### A table of crystals of space group P31m: lattice parameter c, volume per atom and band gap

The table brings together 9 crystals of space group P31m and their lattice parameter c, volume per atom and band gap, every figure the result of a calculation with PBE+D4, run in CP2K.

| crystal | c (Å) | volume per atom (Å³) | band gap (eV) |
|---|---|---|---|
| AlGa2In3N6 | 5.5195 | 13.45 | 0.530 |
| Li3AlGa2O6 | 5.0788 | 10.64 | 1.039 |
| Li4CS6O | 6.6593 | 15.21 | 0.000 |
| Li4Se6CO | 7.0652 | 17.91 | 0.000 |
| AlGa2In3As6 | 6.8834 | 25.75 | 0.000 |
| AlGa2In3Sb6 | 7.4069 | 32.10 | 0.000 |
| AlGa2In3P6 | 6.6172 | 22.90 | 0.953 |
| AlGa3In2Sb6 | 7.3182 | 31.07 | 0.000 |
| Li3Al2GaO6 | 5.0256 | 10.32 | 1.392 |

A larger volume per atom tends to go with a larger lattice parameter c in this table. The trend is not without exceptions. The volume per atom of AlGa2In3As6 is larger than that of Li4Se6CO, 25.75 Å³ compared with 17.91 Å³, but the lattice parameter c of AlGa2In3As6 is smaller: 6.8834 Å against 7.0652 Å. The lattice parameter c spans the range from 5.0256 Å for Li3Al2GaO6 to 7.4069 Å for AlGa2In3Sb6.

Measured band gaps are usually larger than those that PBE+D4 predicts.